Computed effective electron mass and volume per atom for crystals that contain lanthanum

For 9 crystals that contain lanthanum, the table gives the effective electron mass and volume per atom as calculated with PBE in VASP.

```
crystal     structure  electron mass (mₑ)  volume per atom (Å³)
LaYSc2O6        P-3m1               0.974                14.517
La4S5O             Cm               0.911                25.757
La5AlO9          P3m1               0.894                15.483
RbLaZr2O6      P4/mmm               0.602                14.518
La2LuAlO6        P3m1               0.573                14.212
LaLuSO2          P3m1               0.531                21.935
BaCaLaAsO6      F-43m               0.433                14.773
LaAgTeS        P2_1/c               0.379                25.661
KLaSn2O6        Fm-3m               0.186                13.777
```

The volume per atom ranges from 13.777 Å³ for KLaSn2O6 to 25.757 Å³ for La4S5O. The effective electron mass and the volume per atom show no clear relation in this table. The volume per atom separates La4S5O (25.757 Å³) clearly from La5AlO9 (15.483 Å³), even though their values of effective electron mass are nearly equal at 0.911 mₑ and 0.894 mₑ.